**Computed volume per atom and density for a set of crystals that contain germanium**

For 8 crystals that contain germanium, the volume per atom and density were calculated with r2SCAN using the unnamed code, and the results are given below. No calculation is required for the mean atomic mass, which is fixed by the formula.

```
crystal,structure,mean atomic mass (u),volume per atom (Å³),density (g/cm³)
GeS2,rutile,45.6,20.167,3.753
Zr2Ti2SiGe,C2/m,63.1,18.110,5.790
NiPdSiGe,P2_1,66.5,14.198,7.773
Ge4Se3S,Pmmm,69.9,21.562,5.386
GeSe,rock salt,75.8,22.178,5.675
Si4Ge3Pb4C5,Pm,76.2,18.352,6.894
ZrPtGe2,Pmn2_1,107.9,17.969,9.970
TaGe,Cmcm,126.8,16.721,12.591
```

Among the listed crystals, the density of TaGe is highest and that of GeS2 is lowest, with 12.591 g/cm³ and 3.753 g/cm³ respectively. Crystals with a higher density tend to have a smaller volume per atom. One deviation is found for GeSe and GeS2. The density is 5.675 g/cm³ for GeSe and 3.753 g/cm³ for GeS2, while the volume per atom is 22.178 Å³ and 20.167 Å³, so the volume per atom of GeSe is larger despite its higher density. Density is set by mean atomic mass over volume per atom, and the heavier atoms of GeSe (75.8 u against 45.6 u for GeS2) more than offset its larger volume per atom. As a result, GeSe is the denser of the two.